## A comparison of crystals of space group P4/nmm by elastic constant C12 and elastic constant C11

The table below lists the elastic constant C12 and elastic constant C11 of 9 crystals of space group P4/nmm, all of which I calculated with SevenNet-l3i5 in SevenNet 0.13.0.

| crystal | C12 (GPa) | C11 (GPa) |
|---|---|---|
| ZrWN | 201.2 | 301.9 |
| ThSO | 88.0 | 217.5 |
| ThSeO | 100.3 | 203.0 |
| PdIrGe | 100.0 | 170.6 |
| ThTeO | 67.1 | 149.2 |
| Pt2Sb | 124.9 | 139.2 |
| AgBiTeO | 60.1 | 106.6 |
| ThPTe | 48.9 | 106.0 |
| LiAlSi | 16.9 | 71.9 |

Crystals with a higher elastic constant C11 mostly have a higher elastic constant C12 as well, though this is a tendency and not a strict rule. An example that breaks the pattern is ThSO compared with Pt2Sb. Its elastic constant C11 (217.5 GPa) is higher than that of Pt2Sb (139.2 GPa), and still its elastic constant C12 (88.0 GPa) is lower than the 124.9 GPa of Pt2Sb. I found the highest elastic constant C11 for ZrWN, at 301.9 GPa, while the lowest belongs to LiAlSi, at 71.9 GPa. I split the table into the 3 crystals that contain tellurium and the rest. The first group has a mean elastic constant C11 of 120.6 GPa, the second one of 184.0 GPa.